We ran PET-MAD-S 1.6 calculations in UPET 0.3.1 for 10 boron vacancies. The table shows the resulting outward shift of the neighbours and defect formation energy.

| crystal | crystal structure | defect | mean outward shift of neighbours (Å) | defect formation energy (eV) |
|---|---|---|---|---|
| WB2 | P6_3/mmc | B vacancy (site 2 of 3), cell of 47 atoms | -0.075 | -0.8 |
| LaB6 | Pm-3m | B vacancy, cell of 27 atoms | 0.021 | 2.4 |
| NbB2 | P6/mmm | B vacancy, cell of 23 atoms | 0.034 | -0.7 |
| WB4 | Immm | B vacancy, +1.5% biaxial strain in the (001) plane, cell of 39 atoms | 0.088 | 1.9 |
| ZrB2 | P6/mmm | B vacancy, cell of 23 atoms | 0.094 | 2.7 |
| LaB5C | P4mm | B vacancy (1-fold site), cell of 55 atoms | 0.101 | 0.8 |
| Ni2B | I4/mcm | B vacancy, cell of 23 atoms | -0.002 | 1.2 |
| CaZrPt6B | P4mm | B vacancy, cell of 35 atoms | -0.126 | 1.3 |
| W2B | I4/mcm | B vacancy, cell of 23 atoms | -0.020 | 1.0 |
| B2PN | R3m | B vacancy (next to 3 N and 1 P), cell of 27 atoms | 0.240 | 1.2 |

In this set, the defect formation energy does not follow the outward shift of the neighbours in any clear way. The defect formation energy is highest for the B vacancy in ZrB2, with 2.7 eV, and lowest for the B vacancy in WB2, with -0.8 eV.

The defects are neutral. Their energies are for atoms exchanged with the pure elements.